The band gaps below were calculated for 8 crystals that contain zinc with r2SCAN, using VASP. The structures were relaxed beforehand with PBE, a different method. Unlike the other columns, the mean atomic mass is taken from the formula.

| crystal | band gap (eV) | mean atomic mass (u) |
|---|---|---|
| Zn4CdSe4S (R3m) | 1.243 | 72.2 |
| Ba2ZnOsO6 (Fm-3m) | 0.000 | 62.6 |
| Zn2BeHg2Te5 (R3m) | 0.375 | 117.9 |
| Mg3ZnS4 (Cm) | 3.390 | 33.3 |
| ZnWO3 (R-3c) | 0.000 | 59.4 |
| MgZnGeSnO6 (R3) | 2.784 | 37.7 |
| Mg2ZnO3 (C2/m) | 3.568 | 27.0 |
| Mg3Zn3Se5S (Cm) | 2.175 | 58.0 |

Crystals that contain magnesium (4 in the table) average 2.979 eV in band gap, the rest 0.405 eV. On the whole, the band gap is smaller where the mean atomic mass is higher. Compare Zn4CdSe4S and ZnWO3: the mean atomic mass of Zn4CdSe4S is higher (72.2 u against 59.4 u), but its band gap is larger (1.243 eV against 0.000 eV).